Calculated maximum atomic spin moment and substitution energy for point defects in crystals that contain cobalt

The table below lists the maximum atomic spin moment and substitution energy of 9 point defects in crystals that contain cobalt, calculated with PBEsol in Quantum ESPRESSO 7.5.

```
crystal    crystal structure                      defect  max. spin moment of an atom (μB)  substitution energy (eV)
Fe5Co3                 Im-3m  Ni-doped, cell of 32 atoms                              2.70                     0.324
VCoSb           half-Heusler  Ta-doped, cell of 24 atoms                              1.38                    -0.148
Co                       hcp  Pd-doped, cell of 36 atoms                              1.74                     0.376
CoCu               NiAs type  Pd-doped, cell of 36 atoms                              1.65                    -0.093
FeCo               CsCl type  Rh-doped, cell of 32 atoms                              2.74                     0.392
YCo4B                 P6/mmm  Ca-doped, cell of 36 atoms                              1.66                     1.295
Li2FeCoO4               R-3m  Zn-doped, cell of 32 atoms                              3.46                     2.574
AlCoCu          half-Heusler  Pd-doped, cell of 24 atoms                              0.96                    -0.473
MnBe2Co              Heusler  Al-doped, cell of 32 atoms                              2.43                     0.639
```

Reading down the substitution energy column, the highest value is that of Zn-doped Li2FeCoO4, 2.574 eV, and the lowest value is that of Pd-doped AlCoCu, -0.473 eV. In general, the higher the substitution energy, the larger the maximum atomic spin moment, although the trend is not strict. Compare Ca-doped YCo4B and Ni-doped Fe5Co3: the substitution energy is 1.295 eV for Ca-doped YCo4B and 0.324 eV for Ni-doped Fe5Co3, so Ca-doped YCo4B has the higher substitution energy. Its maximum atomic spin moment, however, is smaller: 1.66 μB against 2.70 μB. Split the table into the 3 crystals that contain iron and the rest. The mean substitution energy is 1.097 eV for the first group and 0.266 eV for the second.

All defects are taken as neutral. Their energies are given for exchange of atoms with the pure elements.